Using Quantum ESPRESSO 7.5 at the PBEsol level, the mean nearest-neighbour distance and band gap were worked out for 9 crystals of space group Imm2, as the table shows.

```
crystal	mean nearest-neighbour distance (Å)	band gap (eV)
P3N5	1.6695	2.54
CaHfAl2O6	1.9356	4.22
TaNbSb2	2.7713	0.00
Ti2VMoN2	1.9857	0.00
ZnCd2Hg2Se5	2.5869	0.00
CoNiIrSi6	2.3204	0.00
Cd3SeS2	2.5428	0.73
MgZn3O4	1.9773	1.13
Si3Ge3N8	1.8561	2.09
```

Broadly, the crystals with the larger band gaps were those with the smaller mean nearest-neighbour distances. Not every pair followed this tendency. Cd3SeS2 had the larger band gap (0.73 eV against 0.00 eV for Ti2VMoN2), yet its mean nearest-neighbour distance was larger: 2.5428 Å against 1.9857 Å.

Not all of these crystals were necessarily makeable, and calculations like these could not tell. Some existed only on paper.